Results for films with (010) faces: ionisation energy and band gap

The following table holds 14 films with (010) faces together with their ionisation energy and band gap, all calculated by me with PBEsol in GPAW. Before these calculations, I relaxed the crystal structures with r2SCAN.

```
crystal          crystal structure    film  ionisation energy (eV)  band gap (eV)
TiO2(010)                     Pbca   9.2 Å                    7.89          2.438
ZnWO4(010)                    P2/c  11.4 Å                    7.17          2.837
ZrHfTi2O8(010)                Imm2  10.1 Å                    7.13          1.824
HfTiO4(010)               P2_12_12   5.1 Å                    6.74          2.856
AlGaInP3(010)                   Cm   7.9 Å                    5.43          1.385
AlGaIn2P4(010)                  Cm  10.1 Å                    5.38          1.052
GaIn3P4(010)                    Cm  10.2 Å                    5.28          1.381
AlGa3As3P(010)                  Cm   6.0 Å                    5.20          0.331
ZnHg2Te3(010)                 Imm2   6.9 Å                    5.05          1.013
Ga3In2As5(010)                  Cm   6.2 Å                    4.96          0.359
Al3SbPN(010)                    Cm   7.3 Å                    4.91          1.073
HgP4(010)                   P2_1/c  10.4 Å                    4.86          0.462
PbSnS2(010)                   Amm2   6.2 Å                    4.78          0.818
AlIn2Sb2As(010)               Imm2  19.8 Å                    4.59          0.279
```

Crystals with a larger band gap mostly have a higher ionisation energy as well. I note an exception in Al3SbPN(010) and AlGa3As3P(010): Al3SbPN(010) has the larger band gap (1.073 eV, against 0.331 eV for AlGa3As3P(010)), while its ionisation energy of 4.91 eV is lower than the 5.20 eV of AlGa3As3P(010).

The same happens for HfTiO4(010) and TiO2(010). Of the two, HfTiO4(010) has the larger band gap (2.856 eV, compared with 2.438 eV for TiO2(010)), and still its ionisation energy, 6.74 eV, is lower than the 7.89 eV I get for TiO2(010). I average the ionisation energy separately: 7.23 eV for the 4 crystals that contain oxygen, and 5.04 eV for the rest.